Crystals that contain zirconium: maximum zone-centre phonon frequency without LO shift, density of states near the Fermi level and bulk modulus

The table lists the maximum zone-centre phonon frequency without LO shift, density of states near the Fermi level and bulk modulus of 12 crystals that contain zirconium, as calculated with PBE in the unnamed code.

```
crystal             max. phonon at Γ, no LO shift (cm⁻¹)  DOS within 0.2 eV of the Fermi level (states/eV per atom)  bulk modulus (GPa)
SrZrGa2Ag2 (Imm2)                                 189.52                                                       0.69                  65
ZrSi2 (Fddd)                                      365.68                                                       0.33                 131
Zr2TiNiSi4 (Pm)                                   418.25                                                       0.50                 141
LiZrNbCu (Pmm2)                                   457.65                                                       0.82                  94
LiZrNbAu (Pmm2)                                   462.67                                                       0.86                 107
ZrTaN2 (P-3m1)                                    469.93                                                       0.43                 266
Zr3Hf2N5 (R-3m)                                   507.23                                                       0.33                 254
Zr6CN3 (R3)                                       550.28                                                       0.62                 191
Zr2NbO6 (Immm)                                    618.42                                                       0.66                 244
Ba2ZrNbO6 (P4/mmm)                                620.65                                                       0.23                 158
Zr2NbMoC4 (C2/m)                                  661.51                                                       0.37                 269
Ba2ZrNbO6 (Fm-3m)                                 718.61                                                       0.22                 159
```

- The bulk modulus ranges from 65 GPa for SrZrGa2Ag2 to 269 GPa for Zr2NbMoC4.
- In most cases, the maximum zone-centre phonon frequency without LO shift is higher where the bulk modulus is higher.
- One departure is seen for ZrTaN2, whose bulk modulus of 266 GPa is higher than the 158 GPa of Ba2ZrNbO6 (P4/mmm), while its maximum zone-centre phonon frequency without LO shift of 469.93 cm⁻¹ is lower than the 620.65 cm⁻¹ of Ba2ZrNbO6 (P4/mmm).
- A mean bulk modulus of 237 GPa is found for the 3 crystals that contain nitrogen. The others average 152 GPa.